**Surface energy and mean nearest-neighbour distance of films with (10-10) faces**

We calculated surface energy and mean nearest-neighbour distance for 8 films with (10-10) faces with SevenNet-l3i5. SevenNet 0.13.0 was used for all runs. The results are listed below.

```
crystal        crystal structure    film  surface energy (J/m²)  mean nearest-neighbour distance (Å)
TiVC2(10-10)                R-3m   5.2 Å                   3.42                               1.9632
Ti2GaC(10-10)           P6_3/mmc  13.2 Å                   2.05                               2.2572
NiRu(10-10)                 R-3m   3.8 Å                   1.88                               2.4657
Ti(10-10)                 P6/mmm   6.6 Å                   1.73                               2.5999
FeSi(10-10)            NiAs type   7.2 Å                   1.65                               2.3132
RhPb(10-10)               P6/mmm  13.1 Å                   0.73                               2.7534
Al(10-10)                    hcp  14.8 Å                   0.67                               2.8023
Sr(10-10)                    hcp  14.5 Å                   0.11                               4.2321
```

In most cases, the crystal with the higher surface energy has the smaller mean nearest-neighbour distance. Compare NiRu(10-10) with FeSi(10-10). The surface energy is 1.88 J/m² for NiRu(10-10) and 1.65 J/m² for FeSi(10-10). The mean nearest-neighbour distance is 2.4657 Å for NiRu(10-10) and 2.3132 Å for FeSi(10-10), so NiRu(10-10) has the larger mean nearest-neighbour distance despite its higher surface energy. Sr(10-10) and TiVC2(10-10) mark the two ends of the mean nearest-neighbour distance range. The value is 4.2321 Å for Sr(10-10) and 1.9632 Å for TiVC2(10-10).